What the table holds is the substitution energy, distance to the site's neighbours and change in volume per atom of 7 germanium-doped crystals, and every value comes from a PBE calculation run in VASP 6.6.1.

| crystal | crystal structure | defect | substitution energy (eV) | mean distance to neighbours (Å) | change in volume (%) |
|---|---|---|---|---|---|
| GaIn3P4 | R3m | Ge-doped, cell of 32 atoms | 1.163 | 2.50 | 0.77 |
| Ag3AsS4 | P-43m | Ge-doped, cell of 32 atoms | -0.932 | 2.26 | -0.38 |
| BP | zinc blende | Ge-doped, cell of 54 atoms | 2.273 | 2.06 | 0.61 |
| BaRu2As2 | I4/mmm | Ge-doped, cell of 25 atoms | 0.619 | 2.45 | -0.18 |
| Lu4P2S3 | P-6m2 | Ge-doped, cell of 27 atoms | 1.135 | 3.12 | 1.26 |
| InAg3 | Cu3Au type | Ge-doped, cell of 32 atoms | 0.533 | 2.97 | -0.32 |
| AlGa3Sb4 | P3m1 | Ge-doped, cell of 32 atoms | 0.481 | 2.50 | -1.68 |

If we look down the substitution energy column, Ge-doped BP has the highest substitution energy, 2.273 eV, while Ge-doped Ag3AsS4 has the lowest substitution energy, -0.932 eV. As a rough rule in this table, a larger change in volume per atom goes along with a higher substitution energy, with some exceptions. One exception is Ge-doped Lu4P2S3 against Ge-doped BP: Ge-doped Lu4P2S3 has the larger change in volume per atom (1.26 % against 0.61 %), yet its substitution energy is lower, 1.135 eV against 2.273 eV. Here's one grouping: 3 crystals that contain phosphorus, with a mean substitution energy of 1.524 eV, and the others, with a mean of 0.175 eV.

Energies of the defects are for atoms exchanged with the pure elements, and the defects are neutral.